Gap between filled and empty levels and defect formation energy of magnesium interstitials

The table lists gap between filled and empty levels and defect formation energy for 7 magnesium interstitials. All values were calculated with PBEsol in VASP.

| crystal | crystal structure | defect | gap between filled and empty levels (eV) | defect formation energy (eV) |
|---|---|---|---|---|
| Mg2SiO4 | Pbam | Mg interstitial, cell of 29 atoms | 1.349 | 7.1 |
| MgZnO2 | Cmmm | Mg interstitial, cell of 33 atoms | 1.090 | 0.6 |
| MgCd2SeS2 | Cm | Mg interstitial, −2.4% biaxial strain in the (11-20) plane, cell of 25 atoms | 0.746 | 1.4 |
| MgCdTe2 | P3m1 | Mg interstitial, cell of 37 atoms | 0.415 | 0.6 |
| MgAl2Se2S2 | I4_1md | Mg interstitial, cell of 29 atoms | 0.000 | 1.5 |
| MgZnSeS | P3m1 | Mg interstitial, cell of 49 atoms | 0.000 | 1.1 |
| MgO | wurtzite | Mg interstitial, cell of 37 atoms | 0.000 | 4.6 |

Split the table by whether the crystals contain oxygen. The 3 that do have a mean gap between filled and empty levels of 0.813 eV. The others average 0.290 eV. Defect formation energy says little about gap between filled and empty levels in this set. No clear pattern shows.